**Minimum direct gaps of crystals of three elements**

Below are calculated values of the minimum direct gaps for 9 crystals of three elements, obtained with G0W0@HSE06 in VASP. Each structure was first relaxed with r2SCAN, and these calculations started from the result. The mean atomic mass is not a result of the calculations but follows directly from the formula.

| crystal | structure | mean atomic mass (u) | minimum direct gap (eV) |
|---|---|---|---|
| TiZnO3 | R-3 | 32.25 | 5.4 |
| CaMoO4 | I4_1/a | 33.34 | 5.9 |
| Li2HfF6 | P-31m | 34.04 | 12.5 |
| MgZrN2 | P3m1 | 35.89 | 4.4 |
| KNbO3 | R3m | 36.00 | 5.1 |
| SrZrN2 | R-3m | 51.71 | 1.7 |
| ZnSnP2 | P-4m2 | 61.51 | 1.5 |
| Rb2PtCl6 | Fm-3m | 64.30 | 4.8 |
| AlAuSe2 | I-42d | 95.47 | 1.4 |

At one end of the range sits Li2HfF6, whose minimum direct gap is 12.5 eV, and at the other end sits AlAuSe2, with 1.4 eV. The minimum direct gap and the mean atomic mass broadly move in opposite directions: a larger minimum direct gap usually comes with a lower mean atomic mass. Li2HfF6 and TiZnO3 go against this tendency: with a minimum direct gap of 12.5 eV, Li2HfF6 exceeds TiZnO3 (5.4 eV) in this respect, yet its mean atomic mass, 34.04 u, is higher than that of TiZnO3, 32.25 u.